# A computational survey of defect formation energy, outward shift of the neighbours and maximum shift of a host atom in point defects in crystals that contain phosphorus

The table lists the defect formation energy, outward shift of the neighbours and maximum shift of a host atom of 13 point defects in crystals that contain phosphorus, calculated at the r2SCAN level with the unnamed code.

```
crystal,crystal structure,defect,defect formation energy (eV),mean outward shift of neighbours (Å),max. shift of a host atom (Å)
Al4CdP4Se,R3m,"P vacancy (site 2 of 4), cell of 39 atoms",4.562,-0.139,0.339
TaNbP2O10,P4mm,"Ta-on-P antisite, cell of 28 atoms",-0.524,0.285,0.340
In4AsP3,P-43m,"P vacancy, cell of 31 atoms",2.896,-0.262,0.405
ScAl2GaP4,P4/mmm,"Ga-on-Sc antisite, +3% biaxial strain in the (001) plane, cell of 32 atoms",3.391,-0.063,0.143
Cu4SnP10,R3m,"Cu vacancy (3-fold site), cell of 29 atoms",1.537,-0.077,0.093
Ti5Ni4P4,I4/m,"Ni-on-P antisite, cell of 26 atoms",2.878,0.005,0.059
CuP2,P2_1/c,"P-on-Cu antisite, cell of 24 atoms",2.401,0.126,0.354
Ga6AsP5,P3m1,"P vacancy (site 2 of 5), cell of 35 atoms",3.948,-0.178,0.254
TiZn3AgP4,P-43m,"Ti-on-P antisite, cell of 36 atoms",-2.778,0.392,2.157
Co3Ni3P4,Pmm2,"P-on-Co antisite (site 2 of 2), cell of 30 atoms",2.852,-0.008,0.261
HfP,P6_3/mmc,"P-on-Hf antisite, cell of 32 atoms",6.996,-0.041,0.098
In4SbAsP2,Amm2,"As-on-In antisite (next to 2 P and 2 Sb), cell of 32 atoms",1.711,-0.036,0.126
Ba3Zn2Au2P4,P-3m1,"P-on-Au antisite, cell of 33 atoms",1.204,0.092,0.098
```

A higher defect formation energy is, for the most part, accompanied by a smaller outward shift of the neighbours. One departure from the trend concerns the Ni-on-P antisite in Ti5Ni4P4 and the Cu vacancy in Cu4SnP10: the defect formation energy of the Ni-on-P antisite in Ti5Ni4P4 is higher (2.878 eV versus 1.537 eV), yet its outward shift of the neighbours (0.005 Å) is larger than that of the Cu vacancy in Cu4SnP10 (-0.077 Å). A comparable exception arises for the P-on-Hf antisite in HfP and the P vacancy in In4AsP3. The higher defect formation energy belongs to the P-on-Hf antisite in HfP (6.996 eV, compared with 2.896 eV for the P vacancy in In4AsP3), but the outward shift of the neighbours of the P-on-Hf antisite in HfP, -0.041 Å, is larger than that of the P vacancy in In4AsP3, -0.262 Å. Although the P vacancy in In4AsP3 and the Ni-on-P antisite in Ti5Ni4P4 have nearly the same defect formation energy (2.896 eV and 2.878 eV), their outward shift of the neighbours differs clearly, at -0.262 Å and 0.005 Å. The defect formation energy ranges from -2.778 eV for the Ti-on-P antisite in TiZn3AgP4 to 6.996 eV for the P-on-Hf antisite in HfP.

All defects are neutral, and their energies refer to the exchange of atoms with the pure elements.